**Calculated density of states near the Fermi level, work function and mean nearest-neighbour distance for films that contain yttrium**

For 13 films that contain yttrium, the density of states near the Fermi level, work function and mean nearest-neighbour distance were calculated with PBE using VASP, and the results are collected in the table below.

| crystal | crystal structure | film | DOS within 0.2 eV of the Fermi level (states/eV per atom) | work function (eV) | mean nearest-neighbour distance (Å) |
|---|---|---|---|---|---|
| Ca2LaY(0001) | – | 9 Å, Ca at the surface | 1.481 | 3.0 | 3.546 |
| LaY(10-10) | R-3m | 5.3 Å | 2.152 | 3.1 | 3.402 |
| Na3Y3InCd2Ag3(110) | – | 8 Å, Cd at the surface | 0.808 | 3.2 | 3.090 |
| YSb(001) | rock salt | 15.5 Å | 0.121 | 4.1 | 3.061 |
| Y2GaSn2As(010) | Amm2 | 8.8 Å | 0.455 | 3.7 | 3.000 |
| Y2AlAu2Sn(10-10) | – | 8 Å, Al at the surface | 0.549 | 4.3 | 2.756 |
| YPd2Sb2(100) | P4/nmm | 4.5 Å | 0.369 | 4.0 | 2.713 |
| YPdGe(110) | half-Heusler | 6.8 Å | 0.704 | 3.5 | 2.656 |
| YAlNi(10-10) | P-62m | 12.1 Å | 0.848 | 3.0 | 2.645 |
| YNi(010) | Pnma | 8.2 Å | 0.767 | 3.4 | 2.582 |
| YCo2B2(101) | I4/mmm | 13.3 Å | 0.464 | 4.8 | 2.141 |
| YNi2B2C(100) | I4/mmm | 7.1 Å | 0.492 | 4.1 | 1.835 |
| YB6(111) | Pm-3m | 11.8 Å | 0.104 | 4.3 | 1.805 |

Of the crystals listed, LaY(10-10) has the highest density of states near the Fermi level, at 2.152 states/eV per atom, and YB6(111) the lowest density of states near the Fermi level, at 0.104 states/eV per atom. Taken as a whole, the table suggests that a lower density of states near the Fermi level usually accompanies a larger work function. An exception is Y2AlAu2Sn(10-10) compared with YPd2Sb2(100): although the work function of Y2AlAu2Sn(10-10) is larger (4.3 eV against 4.0 eV), its density of states near the Fermi level is higher (0.549 states/eV per atom against 0.369 states/eV per atom).